This screening covers 18 silicon interstitials. For each crystal, the maximum gap near the Fermi level and maximum shift of a host atom were computed at the PBEsol level using VASP.

| crystal | crystal structure | defect | max. gap near the Fermi level (eV) | max. shift of a host atom (Å) |
|---|---|---|---|---|
| Si2GeN4 | P2_1/m | Si interstitial, cell of 29 atoms | 1.277 | 2.429 |
| SiGeO4 | P2_1 | Si interstitial, cell of 25 atoms | 2.246 | 2.158 |
| ZnSiN2 | P3m1 | Si interstitial, −0.75% biaxial strain in the (0001) plane, cell of 37 atoms | 0.622 | 1.757 |
| Zn2SiGeN4 | Pc | Si interstitial, cell of 33 atoms | 0.938 | 1.689 |
| MgAg2SiS4 | I-4 | Si interstitial, cell of 33 atoms | 1.010 | 1.560 |
| Zn4SiGeO8 | I-4 | Si interstitial, cell of 29 atoms | 2.114 | 1.501 |
| SiO2 | C2 | Si interstitial, cell of 25 atoms | 2.870 | 1.496 |
| Si3SnO8 | C2 | Si interstitial, cell of 25 atoms | 1.945 | 1.431 |
| Si3Ge3N8 | R3 | Si interstitial, cell of 29 atoms | 1.364 | 1.351 |
| HfSi3O8 | C2 | Si interstitial, cell of 25 atoms | 2.214 | 1.082 |
| Si4PbC5 | I-4 | Si interstitial, cell of 31 atoms | 0.312 | 0.984 |
| MgSiN2 | Pna2_1 | Si interstitial, cell of 33 atoms | 1.421 | 0.944 |
| SiPb6O8 | P6_3mc | Si interstitial, cell of 31 atoms | 0.693 | 0.849 |
| Mg2SiSnN4 | I-4 | Si interstitial, cell of 33 atoms | 0.908 | 0.731 |
| Si2N2O | Cmc2_1 | Si interstitial, cell of 31 atoms | 2.250 | 0.594 |
| Mg4SiGeO8 | P3m1 | Si interstitial, cell of 29 atoms | 1.979 | 0.471 |
| Si3N4 | P31c | Si interstitial, cell of 29 atoms | 1.863 | 0.294 |
| Si | diamond | Si interstitial, cell of 33 atoms | 0.430 | 0.122 |

Within this set, the maximum gap near the Fermi level does not follow the maximum shift of a host atom in any evident way. Of all crystals listed, the Si interstitial in SiO2 has the largest maximum gap near the Fermi level (2.870 eV). The Si interstitial in Si4PbC5 has the smallest maximum gap near the Fermi level (0.312 eV). 8 crystals in the table contain oxygen. Their mean maximum gap near the Fermi level is 2.039 eV. The remaining crystals average 1.014 eV.